Crystals of space group P31m that contain tin, calculated lattice parameter c, shear modulus, formation energy and Debye temperature

This record gives calculated lattice parameter c, shear modulus, formation energy and Debye temperature for 7 crystals of space group P31m that contain tin. The calculations were run in the unnamed code with r2SCAN.

```
crystal    c (Å)  shear modulus (GPa)  formation energy (eV/atom)  elastic Debye temperature (K)
Si2SnC    6.1099                 77.4                       0.342                            530
Si9Ge2Sn  6.4835                 61.0                       0.064                            507
Si6Ge5Sn  6.5408                 58.2                       0.054                            444
Si9GeSn2  6.5820                 56.5                       0.108                            471
Si2GeSn   6.7222                 50.6                       0.092                            393
Si6GeSn5  6.9039                 44.1                       0.124                            351
SiGe6Sn5  7.0027                 38.8                       0.053                            295
```

The shear modulus ranged from 38.8 GPa for SiGe6Sn5 to 77.4 GPa for Si2SnC. Sorted by shear modulus, the crystals fell in exactly the reverse order of that by lattice parameter c, without exception.